### Calculated formation energy, density and minimum optical phonon frequency for crystals of space group P-43m that contain tellurium

The table lists formation energy, density and minimum optical phonon frequency for 6 crystals of space group P-43m that contain tellurium, calculated with PBEsol in the unnamed plane-wave code.

```
crystal,formation energy (eV/atom),density (g/cm³),min. optical phonon at Γ (cm⁻¹)
Mg3ZnTe4,-0.7057,4.21,50.56
Be4Te3O,-0.5840,5.23,98.31
BeCu3Te4,-0.0601,6.24,63.27
MgHg3Te4,-0.3046,6.89,17.77
Hg3PbTe4,-0.0947,7.31,10.44
ZnHg3Te4,-0.2028,7.47,19.24
```

Of all entries, Be4Te3O reaches the highest minimum optical phonon frequency (98.31 cm⁻¹), while Hg3PbTe4 has the lowest (10.44 cm⁻¹). Crystals with a higher minimum optical phonon frequency mostly have a lower density. Compare Be4Te3O with Mg3ZnTe4: minimum optical phonon frequency 98.31 cm⁻¹ and 50.56 cm⁻¹, density 5.23 g/cm³ and 4.21 g/cm³. Here the higher minimum optical phonon frequency comes with the higher density. Averaged over the 3 crystals that contain mercury, the minimum optical phonon frequency is 15.82 cm⁻¹. The remaining entries average 70.71 cm⁻¹.